**Crystals that contain antimony compared by Young's modulus and transverse speed of sound**

This table holds Young's modulus and transverse speed of sound for 9 crystals that contain antimony. The values come from vdW-DF-C09 calculations in SIESTA.

| crystal | structure | Young's modulus (GPa) | transverse speed of sound (km/s) |
|---|---|---|---|
| Li2VSbO6 | R-3 | 238 | 4.5 |
| Li2SbPO6 | R-3 | 258 | 4.6 |
| InBSbP | R3m | 111 | 2.9 |
| SnSb | rock salt | 70 | 2.0 |
| In3AgSb2Te2 | P-4m2 | 43 | 1.7 |
| Ga2InSbAs2 | P3m1 | 71 | 2.3 |
| GaAlSb2 | R3m | 74 | 2.5 |
| CdSb2 | Pna2_1 | 39 | 1.6 |
| BiSb | R3m | 52 | 1.6 |

The highest Young's modulus belongs to Li2SbPO6, the lowest to CdSb2. As a rule, a higher Young's modulus goes with a higher transverse speed of sound in this table. One exception: BiSb has a higher Young's modulus than In3AgSb2Te2 (52 GPa against 43 GPa), while its transverse speed of sound is lower (1.6 km/s against 1.7 km/s).